Crystals of space group Cmmm that contain sulfur: calculated mean nearest-neighbour distance and density

The mean nearest-neighbour distance and density given below for 12 crystals of space group Cmmm that contain sulfur come from calculations with PET-MAD-S 1.6 in UPET 0.3.1. The mean atomic mass is not a result of the calculations but follows directly from the formula.

```
crystal     mean nearest-neighbour distance (Å)  density (g/cm³)  mean atomic mass (u)
Ta2CuAgS6                                 2.465              6.0                  72.6
VGaS4                                     2.323              3.7                  41.5
In4Te3S                                   2.924              5.8                 109.3
Cd2PbS3                                   2.644              5.8                  88.0
BaS2                                      2.502              3.7                  67.2
Pb4Te3S                                   3.105              8.3                 155.5
BaCd2S3                                   2.658              4.6                  76.4
TaNb3S8                                   2.425              4.9                  59.7
HfTi2Pb3S9                                2.487              5.7                  79.0
TaVS5                                     2.254              2.9                  56.0
SrCd2S3                                   2.639              4.4                  68.1
CaCd2S3                                   2.612              4.1                  60.2
```

Of all the crystals listed, Pb4Te3S has the largest mean nearest-neighbour distance (3.105 Å) and TaVS5 the smallest (2.254 Å). As a rule, though not in every case, the crystals with a higher mean atomic mass are also those with a larger mean nearest-neighbour distance. Ta2CuAgS6 and CaCd2S3 go against this tendency: with a mean atomic mass of 72.6 u, Ta2CuAgS6 exceeds CaCd2S3 (60.2 u) in this respect, yet its mean nearest-neighbour distance, 2.465 Å, is smaller than that of CaCd2S3, 2.612 Å. The comparison of HfTi2Pb3S9 and SrCd2S3 does not fit the tendency either, since HfTi2Pb3S9 has the higher mean atomic mass, 79.0 u against 68.1 u, while its mean nearest-neighbour distance is smaller, 2.487 Å against 2.639 Å for SrCd2S3. The mean nearest-neighbour distance grows steadily along CaCd2S3 2.612 Å, SrCd2S3 2.639 Å, BaCd2S3 2.658 Å, as one element is replaced by the next heavier member of its group.